For 11 crystals of space group P-6m2, the net spin moments per atom were calculated with PBEsol in GPAW, and the results are collected in the following table. Prior to these calculations, the structures had been relaxed with PBE. Unlike the other quantities, the mean atomic mass follows from the formula and is not a calculated result.

<table>
<tr><th>crystal</th><th>net moment per atom (μB)</th><th>mean atomic mass (u)</th></tr>
<tr><td>Fe3GeS4O</td><td>1.215</td><td>42.71</td></tr>
<tr><td>Cr3Fe3Bi2</td><td>0.893</td><td>92.69</td></tr>
<tr><td>MnIn2FeO6</td><td>0.856</td><td>43.64</td></tr>
<tr><td>Ca3TiAs2C</td><td>0.000</td><td>47.14</td></tr>
<tr><td>YMn6Ge5Sn</td><td>0.898</td><td>69.26</td></tr>
<tr><td>YMn6GeSn5</td><td>0.965</td><td>83.44</td></tr>
<tr><td>Cr3Fe3Pb2</td><td>0.926</td><td>92.24</td></tr>
<tr><td>Ru4SiPb</td><td>0.188</td><td>106.59</td></tr>
<tr><td>CoNiPd2</td><td>0.828</td><td>82.62</td></tr>
<tr><td>CoNiRu2</td><td>0.193</td><td>79.94</td></tr>
<tr><td>NiCu5</td><td>0.013</td><td>62.74</td></tr>
</table>

No clear relation between the mean atomic mass and the net spin moment per atom can be discerned in this table. The mean net spin moment per atom is 1.026 μB among the 3 crystals that contain germanium and 0.487 μB among the remaining ones. The net spin moment per atom ranges from 0.000 μB for Ca3TiAs2C to 1.215 μB for Fe3GeS4O. Some of these crystals exist only on paper, and calculations of this kind do not show which of them can be made.